Density, effective electron mass and volume per atom for a set of crystals of three elements

For 12 crystals of three elements I computed the density, effective electron mass and volume per atom with PBE in GPAW, and the results are collected in the table below.

```json
[
  {"crystal": "TiSi5N8 (R-3m)", "density (g/cm³)": 4.0, "electron mass (mₑ)": 0.650, "volume per atom (Å³)": 8.94},
  {"crystal": "Si3Sn2C5 (Cm)", "density (g/cm³)": 5.0, "electron mass (mₑ)": 0.305, "volume per atom (Å³)": 12.63},
  {"crystal": "ZrGeO4 (I-4m2)", "density (g/cm³)": 4.9, "electron mass (mₑ)": 0.626, "volume per atom (Å³)": 12.75},
  {"crystal": "HfTi3C4 (P-43m)", "density (g/cm³)": 5.5, "electron mass (mₑ)": 0.529, "volume per atom (Å³)": 13.91},
  {"crystal": "Sc2SO2 (I4/mmm)", "density (g/cm³)": 3.6, "electron mass (mₑ)": 4.668, "volume per atom (Å³)": 14.23},
  {"crystal": "HfNiGe (half-Heusler)", "density (g/cm³)": 10.2, "electron mass (mₑ)": 0.639, "volume per atom (Å³)": 16.83},
  {"crystal": "TaFeSb (half-Heusler)", "density (g/cm³)": 11.3, "electron mass (mₑ)": 0.353, "volume per atom (Å³)": 17.59},
  {"crystal": "K2NaCl3 (I4/mmm)", "density (g/cm³)": 2.0, "electron mass (mₑ)": 0.450, "volume per atom (Å³)": 29.30},
  {"crystal": "Mg4Te3Se (P3m1)", "density (g/cm³)": 3.6, "electron mass (mₑ)": 0.203, "volume per atom (Å³)": 32.39},
  {"crystal": "Sr4TeSe3 (Pm-3m)", "density (g/cm³)": 4.5, "electron mass (mₑ)": 0.386, "volume per atom (Å³)": 33.00},
  {"crystal": "K3NaSe2 (P-4m2)", "density (g/cm³)": 2.3, "electron mass (mₑ)": 0.305, "volume per atom (Å³)": 35.64},
  {"crystal": "BaPbTe2 (P4/mmm)", "density (g/cm³)": 6.2, "electron mass (mₑ)": 0.157, "volume per atom (Å³)": 40.13}
]
```

Looking at the density, the extremes are TaFeSb at 11.3 g/cm³ and K2NaCl3 at 2.0 g/cm³. There is no obvious connection between the volume per atom and the density across these crystals. Density is the mean atomic mass divided by the volume per atom. With the mass in u and the volume in Å³, multiplying by 1.6605 gives the density in g/cm³.

Keep in mind that PBE tends to give slightly larger volumes than those measured, which makes the densities slightly too low.